Calculated values of substitution energy and maximum gap near the Fermi level for hafnium-doped crystals

The following table contains calculated substitution energy and maximum gap near the Fermi level for 6 hafnium-doped crystals. The calculations were done with LDA in VASP.

```
crystal     crystal structure                      defect  substitution energy (eV)  max. gap near the Fermi level (eV)
Mg2TiGeO6                  R3  Hf-doped, cell of 40 atoms                    -0.878                                3.36
BaZrO3       cubic perovskite  Hf-doped, cell of 40 atoms                    -0.493                                3.15
GaInO3                    R3c  Hf-doped, cell of 40 atoms                    -4.249                                2.02
SrTiO3       cubic perovskite  Hf-doped, cell of 40 atoms                    -0.600                                1.86
ScNbCo2Sb2                R3m  Hf-doped, cell of 24 atoms                     0.918                                1.00
Y2Ni2SiTe                 R3m  Hf-doped, cell of 24 atoms                     0.537                                0.34
```

There is a general tendency for the substitution energy to be lower when the maximum gap near the Fermi level is larger. For Hf-doped Mg2TiGeO6 and Hf-doped GaInO3, the trend is reversed: Hf-doped Mg2TiGeO6 has the larger maximum gap near the Fermi level of the two (3.36 eV and 2.02 eV), but the substitution energy of Hf-doped Mg2TiGeO6 (-0.878 eV) is higher than that of Hf-doped GaInO3 (-4.249 eV). In this set, the maximum gap near the Fermi level is largest for Hf-doped Mg2TiGeO6 and smallest for Hf-doped Y2Ni2SiTe. The defects are neutral, and their energies are for atoms exchanged with the pure elements.